## Table of minimum direct gap, density and volume per atom: crystals that contain silver

Calculated with PBE in VASP 6.6.1: minimum direct gap, density and volume per atom of 10 crystals that contain silver. No calculation went into the mean atomic mass. It is taken from the formula.

| crystal | minimum direct gap (eV) | mean atomic mass (u) | density (g/cm³) | volume per atom (Å³) |
|---|---|---|---|---|
| TlAgI2 (P4/mmm) | 1.459 | 141.5 | 7.05 | 33.314 |
| Na3Tl2Ag3Se4 (Cm) | 1.125 | 93.1 | 5.50 | 28.130 |
| KIn2AgSe4 (I-4) | 0.581 | 86.6 | 4.46 | 32.206 |
| NbAg3S4 (P-43m) | 1.974 | 68.1 | 4.01 | 28.184 |
| NaAg4Cl5 (C2/m) | 1.456 | 63.2 | 4.72 | 22.213 |
| AgAsS2 (R-3m) | 1.084 | 61.7 | 5.33 | 19.222 |
| NaAg3Cl4 (P-43m) | 1.855 | 61.1 | 3.58 | 28.309 |
| LiAgF2 (Pmn2_1) | 1.662 | 38.2 | 4.69 | 13.532 |
| AlAgB4C4 (P2/m) | 0.440 | 22.6 | 3.88 | 9.687 |
| Li2AgH3 (C2/m) | 1.005 | 20.8 | 3.81 | 9.075 |

Sorting by density brings out a trend. A higher density generally means a higher mean atomic mass. Against the trend, AgAsS2 has a higher density than KIn2AgSe4, 5.33 g/cm³ against 4.46 g/cm³, and a mean atomic mass that is lower, 61.7 u against 86.6 u.

Despite heavier atoms, KIn2AgSe4 is the less dense one. Its volume per atom is 32.206 Å³, compared with 19.222 Å³ in AgAsS2, and since density is mean atomic mass divided by volume per atom, that settles it. The same break shows for LiAgF2 against NbAg3S4. With the higher density, 4.69 g/cm³ against 4.01 g/cm³, LiAgF2 still has a mean atomic mass that is lower, 38.2 u against 68.1 u. Why is NbAg3S4 less dense than LiAgF2 when its atoms are heavier? Its volume per atom is 28.184 Å³, against 13.532 Å³. Density is mean atomic mass divided by volume per atom, so the extra room accounts for it. 7.05 g/cm³ for TlAgI2 is the highest density listed. The lowest is 3.58 g/cm³, for NaAg3Cl4. PBE usually gives volumes slightly larger than measured, and so densities slightly too low. Whether every one of these crystals can be made is not shown by such calculations. Some are known only on paper.